For 11 crystals of two elements, the mean nearest-neighbour distance, density and minimum direct gap were calculated with optB88-vdW using VASP, and the values are given below. It should be kept in mind that the mean atomic mass is given by the formula alone.

```
crystal              mean nearest-neighbour distance (Å)  density (g/cm³)  mean atomic mass (u)  minimum direct gap (eV)
Si3Ge (P-6m2)                                       2.39             3.06                    39                     0.67
LaN (P6_3/mmc)                                      2.48             5.91                    76                     0.46
GaP (zinc blende)                                   2.38             4.03                    50                     1.50
HfS2 (CdI2 type)                                    2.55             5.99                    81                     1.85
CO2 (Cmce)                                          1.17             1.79                    15                     7.05
BeO (wurtzite)                                      1.65             2.98                    13                     7.74
ZrSe2 (P2_1/c)                                      2.69             5.81                    83                     0.75
MgO (P4_2/mnm)                                      1.96             2.68                    20                     3.57
Na2O (antifluorite)                                 2.39             2.43                    21                     2.10
In2O3 (R-3c)                                        2.15             7.03                    56                     1.09
GeO2 (P4_12_12)                                     1.79             4.03                    35                     2.92
```

A tendency is seen for the mean atomic mass to fall as the minimum direct gap rises: a larger minimum direct gap mostly goes with a lower mean atomic mass. An exception is found in HfS2 and Si3Ge: the minimum direct gap of HfS2 is larger (1.85 eV against 0.67 eV), yet its mean atomic mass is higher (81 u against 39 u). Averaged over the 6 crystals that contain oxygen, the minimum direct gap is 4.08 eV, while the remaining crystals average 1.05 eV. The smallest minimum direct gap was calculated for LaN and the largest for BeO, with values of 0.46 eV and 7.74 eV respectively.